# Notes on density and volume per atom in crystals that contain carbon

Calculated density and volume per atom for 7 crystals that contain carbon (r2SCAN, the unnamed code). The column of mean atomic mass was worked out from the formulae, not calculated. Calculations of this kind say nothing about whether each crystal can actually be made, and some of them are known only on paper.

| crystal | structure | mean atomic mass (u) | density (g/cm³) | volume per atom (Å³) |
|---|---|---|---|---|
| TiNb2GeC4 | P3m1 | 44.3 | 5.50 | 13.4 |
| Zr2SiC | Pmc2_1 | 55.6 | 6.30 | 14.7 |
| Si3Ge3Sn2C2 | R3m | 56.4 | 4.87 | 19.2 |
| TaSiC2 | R3m | 58.3 | 7.89 | 12.3 |
| HfTiWC3 | P3m1 | 74.4 | 11.31 | 10.9 |
| Hf3TiC2N2 | P4mm | 79.4 | 11.37 | 11.6 |
| GePb4C3 | P-43m | 117.2 | 8.95 | 21.8 |

There is a general tendency here for a higher mean atomic mass to go with a higher density. Against the trend, Si3Ge3Sn2C2 has a density of 4.87 g/cm³, lower than the 5.50 g/cm³ of TiNb2GeC4, even though its mean atomic mass of 56.4 u is higher than the 44.3 u of TiNb2GeC4. Volume per atom: 19.2 Å³ for Si3Ge3Sn2C2, 13.4 Å³ for TiNb2GeC4. The extra room taken by each atom in Si3Ge3Sn2C2 outweighs their greater mass, which makes it the less dense crystal.